Computed lattice parameter a and density for crystals of space group P3m1

With PBE+D3(BJ) in GPAW, the lattice parameter a and density were calculated for 16 crystals of space group P3m1, and the table collects the results.

```
crystal        a (Å)  density (g/cm³)
Ga2AsP        3.9410             4.66
Zr2TeS3       3.6818             4.75
Zr2TiSe3S3    3.6091             4.78
Sn3TeSeS4     3.7474             5.26
Ga5In3Te3Se5  3.9773             5.42
Hf2MoSnS8     3.5323             5.57
HfV4Se5S5     3.3453             5.59
NbMo2Se3S3    3.2661             6.12
Sn3TeSe5      3.8628             6.16
VWSeS3        3.1848             6.47
ScCuBi2Se5    4.0418             6.85
Bi5SbS6       4.0722             7.16
Nb2Re2Se5S3   3.3169             7.51
TaMoTe3S      3.4710             8.31
Bi8PSe3       4.1147             9.22
AuBiSbCl      3.3500             9.26
```

- No clear relation between lattice parameter a and density emerges from the table.
- Of the crystals listed, Bi8PSe3 has the largest lattice parameter a, at 4.1147 Å, and VWSeS3 the smallest lattice parameter a, at 3.1848 Å.
- Nearly equal in lattice parameter a (3.3453 Å and 3.3169 Å), HfV4Se5S5 and Nb2Re2Se5S3 differ clearly in density (5.59 g/cm³ and 7.51 g/cm³).